This table contains bulk modulus and elastic constant C44 of 6 crystals that contain rubidium. The values come from CHGNet 0.3.0 calculations run in the chgnet package.

| crystal | structure | bulk modulus (GPa) | C44 (GPa) |
|---|---|---|---|
| CsRbSiF6 | F-43m | 15 | 5 |
| Rb2Se | antifluorite | 18 | 7 |
| CsRbGeF6 | F-43m | 14 | 4 |
| Rb2SnF6 | P-3m1 | 19 | 8 |
| Rb2Te | antifluorite | 9 | 2 |
| Rb2S | antifluorite | 14 | 3 |

The data show a tendency for elastic constant C44 to increase with bulk modulus: entries with a higher bulk modulus mostly have a higher elastic constant C44. The bulk modulus ranges from 9 GPa for Rb2Te to 19 GPa for Rb2SnF6. The series Rb2S 14 GPa, Rb2Se 18 GPa, Rb2Te 9 GPa shows no steady trend in bulk modulus, although only one element changes down its group.